### Computed values: volume per atom, Fermi velocity and degree of spin polarisation near the Fermi level of crystals that contain nickel

This table holds calculated volume per atom, Fermi velocity and degree of spin polarisation near the Fermi level for 7 crystals that contain nickel. The method was revPBE, run in SIESTA 5.4.2.

| crystal | structure | volume per atom (Å³) | mean Fermi velocity (×10⁵ m/s) | degree of spin polarisation (%) |
|---|---|---|---|---|
| NiPt | R-3m | 13.83 | 3.20 | 71.37 |
| Ni3Pt | Cu3Au type | 12.50 | 2.34 | 75.92 |
| FeNi | CsCl type | 12.03 | 2.66 | 80.46 |
| FeNi | R-3m | 11.70 | 3.33 | 67.03 |
| FeNi | P4/mmm | 11.67 | 4.52 | 51.21 |
| FeNi3 | C2/m | 11.38 | 2.51 | 74.17 |
| FeNi3 | Cu3Au type | 11.37 | 3.10 | 58.87 |

The degree of spin polarisation near the Fermi level is highest for FeNi (CsCl type) and lowest for FeNi (P4/mmm). The values are 80.46 % and 51.21 %. Where the Fermi velocity is higher, the degree of spin polarisation near the Fermi level is mostly lower. NiPt is an exception. Its Fermi velocity is higher than that of FeNi3 (Cu3Au type), 3.20 ×10⁵ m/s against 3.10 ×10⁵ m/s. Yet its degree of spin polarisation near the Fermi level is higher, 71.37 % against 58.87 %.